Below are calculated values of the density of states near the Fermi level and Fermi velocity for 11 elemental crystals, obtained with LDA in SIESTA. All structures were relaxed with PBEsol before these calculations.

\begin{tabular}{lrrr}
\hline
crystal & structure & DOS within 0.2 eV of the Fermi level (states/eV per atom) & mean Fermi velocity (×10⁵ m/s) \\
\hline
Ga & Cmce & 0.201 & 7.59 \\
Fe & fcc & 1.603 & 3.81 \\
Co & fcc & 1.219 & 3.54 \\
Co & hcp & 0.908 & 3.54 \\
Sn & fcc & 0.509 & 15.61 \\
Fe & bcc & 0.956 & 4.10 \\
Y & hcp & 1.951 & 2.57 \\
Cr & bcc & 0.688 & 5.43 \\
Ru & fcc & 1.056 & 6.94 \\
Zn & hcp & 0.239 & 11.77 \\
Ni & bcc & 1.867 & 2.49 \\
\hline
\end{tabular}

Across the table, the density of states near the Fermi level ranges from 0.201 states/eV per atom for Ga to 1.951 states/eV per atom for Y. On the whole, crystals with a higher Fermi velocity tend to have a lower density of states near the Fermi level, although the trend is not without exceptions. A counterexample is Sn, whose Fermi velocity (15.61 ×10⁵ m/s) is higher than that of Ga (7.59 ×10⁵ m/s) but whose density of states near the Fermi level (0.509 states/eV per atom) is higher than the value for Ga (0.201 states/eV per atom).